The 6 point defects in crystals that contain cobalt below are listed with their distance to the site's neighbours and change in volume per atom, computed by MACE-MPA-0 in MACE 0.3.16.

```
crystal,crystal structure,defect,mean distance to neighbours (Å),change in volume (%)
LiCoO2,P4/mmm,25% F,2.19,7.36
Co2B,I4/mcm,"Cl-doped, cell of 24 atoms",2.31,5.86
Al2CoRu,R-3m,6.25% Sn,2.61,1.81
CoNi2Si6,P-3m1,12.5% Cu,2.41,0.93
MnCo2Si,Heusler,6.25% Fe,2.42,-0.13
CoNiSn4,P4/mmm,"Fe-doped, cell of 24 atoms",2.70,-0.35
```

Of the crystals listed, LiCoO2 with 25% F has the largest change in volume per atom (7.36 %) and Fe-doped CoNiSn4 the smallest (-0.35 %). The table shows a broad inverse relation between change in volume per atom and distance to the site's neighbours: a larger change in volume per atom usually accompanies a smaller distance to the site's neighbours. An exception is Al2CoRu with 6.25% Sn: its change in volume per atom is larger than that of CoNi2Si6 with 12.5% Cu (1.81 % against 0.93 %), yet its distance to the site's neighbours is larger (2.61 Å against 2.41 Å).